Below are 7 crystals of space group P-3m1 with their mean nearest-neighbour distance, minimum optical phonon frequency, minimum direct gap and maximum zone-centre phonon frequency without LO shift. All values were calculated with r2SCAN using the unnamed code.

| crystal | mean nearest-neighbour distance (Å) | min. optical phonon at Γ (cm⁻¹) | minimum direct gap (eV) | max. phonon at Γ, no LO shift (cm⁻¹) |
|---|---|---|---|---|
| Mg3Bi2 | 2.9569 | 57 | 0.42 | 239.13 |
| Ba2MgS3 | 2.9670 | 66 | 2.85 | 294.97 |
| Ba3ZrHf2O9 | 2.2634 | 89 | 4.17 | 790.88 |
| Sc5InN6 | 2.2547 | 93 | 1.65 | 661.81 |
| Ba3ZrSn2O9 | 2.2403 | 99 | 3.77 | 775.18 |
| Mg2GeO4 | 1.8484 | 128 | 4.30 | 802.34 |
| MgBe2N2 | 1.8512 | 329 | 5.83 | 812.73 |

The mean nearest-neighbour distance ranges from 1.8484 Å for Mg2GeO4 up to 2.9670 Å for Ba2MgS3. Crystals with a larger mean nearest-neighbour distance tend to have a lower minimum optical phonon frequency. Not every pair fits. The mean nearest-neighbour distance of Ba2MgS3 is larger than that of Mg3Bi2 (2.9670 Å against 2.9569 Å), and still the minimum optical phonon frequency of Ba2MgS3 is higher (66 cm⁻¹ against 57 cm⁻¹). With a mean nearest-neighbour distance of 1.8484 Å for Mg2GeO4 and 1.8512 Å for MgBe2N2, the two are almost level, yet their values of minimum optical phonon frequency differ clearly, at 128 cm⁻¹ and 329 cm⁻¹.